Density, density of states near the Fermi level, volume per atom and formation energy for a set of crystals of four elements

In the table below, 11 crystals of four elements are listed together with their density, density of states near the Fermi level, volume per atom and formation energy, which were calculated with PBE using CP2K.

```
crystal     structure  density (g/cm³)  DOS within 0.2 eV of the Fermi level (states/eV per atom)  volume per atom (Å³)  formation energy (eV/atom)
Y4Pd4SiBi        P4/m            7.635                                                        0.6                 22.15                       −0.83
NbSi3Ge3C         R3m            4.499                                                        0.5                 18.78                        0.35
HfCo2PdSi4         Pm            7.666                                                        0.5                 13.95                       −0.38
HfNb4C2N3        R-3m            9.063                                                        0.4                 11.29                       −0.94
HfNb4C2N3         R3m            9.051                                                        0.4                 11.30                       −1.01
HfTiSi2Ge2       F222            7.259                                                        0.4                 16.31                       −0.43
NbW2CN2          P3m1           13.033                                                        0.3                 10.63                       −0.49
NbWMoSi6         Imm2            7.129                                                        0.2                 14.01                       −0.40
YCuTeO           P3m1            5.686                                                        0.2                 21.62                       −1.52
Hg2PbSe2S       P-3m1            8.742                                                        0.2                 25.27                       −0.20
AlGa3Sb3P        P3m1            4.706                                                        0.1                 27.89                       −0.15
```

Of the crystals listed, NbW2CN2 has the highest density, at 13.033 g/cm³, and NbSi3Ge3C the lowest, at 4.499 g/cm³. Crystals with a higher density mostly have a smaller volume per atom. This does not hold for Hg2PbSe2S and NbWMoSi6. The density of Hg2PbSe2S is higher (8.742 g/cm³ against 7.129 g/cm³), but its volume per atom is larger (25.27 Å³ against 14.01 Å³). The higher density of Hg2PbSe2S compared with NbWMoSi6 results from the mean atomic mass alone: 133.06 u for Hg2PbSe2S against 60.13 u for NbWMoSi6. The volume per atom of Hg2PbSe2S is in fact larger, but density is mass per volume, and the difference in mass is the greater effect. A similar density does not imply a similar volume per atom: Y4Pd4SiBi and HfCo2PdSi4, at 7.635 g/cm³ and 7.666 g/cm³, have a volume per atom of 22.15 Å³ and 13.95 Å³ respectively.